### Calculated mean nearest-neighbour distance, formation energy and density of states near the Fermi level for crystals of space group I4/mmm that contain phosphorus

For 6 crystals of space group I4/mmm that contain phosphorus, the table reports the mean nearest-neighbour distance, formation energy and density of states near the Fermi level. These are calculated values: GPAW 26.7.0 was used with LDA throughout.

| crystal | mean nearest-neighbour distance (Å) | formation energy (eV/atom) | DOS within 0.2 eV of the Fermi level (states/eV per atom) |
|---|---|---|---|
| CaPd2P2 | 2.451 | -0.942 | 0.354 |
| SrRu2P2 | 2.483 | -0.971 | 0.323 |
| SrRh2P2 | 2.503 | -0.995 | 0.573 |
| SrPd2P2 | 2.505 | -0.918 | 0.360 |
| WP2 | 2.581 | -0.135 | 0.538 |
| BaPd2P2 | 2.583 | -0.816 | 0.391 |

As a general tendency, the mean nearest-neighbour distance is larger where the formation energy is higher. CaPd2P2 and SrRh2P2 go against this tendency. The formation energy of CaPd2P2 (-0.942 eV/atom) is higher than that of SrRh2P2 (-0.995 eV/atom), yet its mean nearest-neighbour distance (2.451 Å) is smaller than the mean nearest-neighbour distance of SrRh2P2 (2.503 Å). Consider CaPd2P2 2.451 Å, SrPd2P2 2.505 Å, BaPd2P2 2.583 Å. Here a single element moves down its group, and the mean nearest-neighbour distance goes up with every step.